Table of crystals of space group Pm-3m with their Poisson's ratio and density of states near the Fermi level

I calculated the Poisson's ratio and density of states near the Fermi level for 7 crystals of space group Pm-3m with PBE, using VASP, and put the results in the table below.

```
crystal  Poisson's ratio  DOS within 0.2 eV of the Fermi level (states/eV per atom)
Ge                0.3427                                                      0.483
GaFe3C            0.3128                                                      0.830
Zr3InN4           0.2982                                                      0.305
Ti3InN4           0.2556                                                      0.496
Hf3TiN4           0.2449                                                      0.382
Ti4C3N            0.1991                                                      0.225
Hf4C3N            0.1914                                                      0.177
```

At the top end for Poisson's ratio is Ge with 0.3427. At the bottom is Hf4C3N with 0.1914. Broadly, the crystals with a higher density of states near the Fermi level are the ones with a higher Poisson's ratio, though there are exceptions. A case that breaks the pattern is GaFe3C. Its density of states near the Fermi level is higher than that of Ge (0.830 states/eV per atom vs. 0.483 states/eV per atom), and still its Poisson's ratio is lower, 0.3128 against 0.3427 for Ge. Split the table by whether the crystals contain titanium: the 3 that do average 0.2332 in Poisson's ratio, the others 0.2863.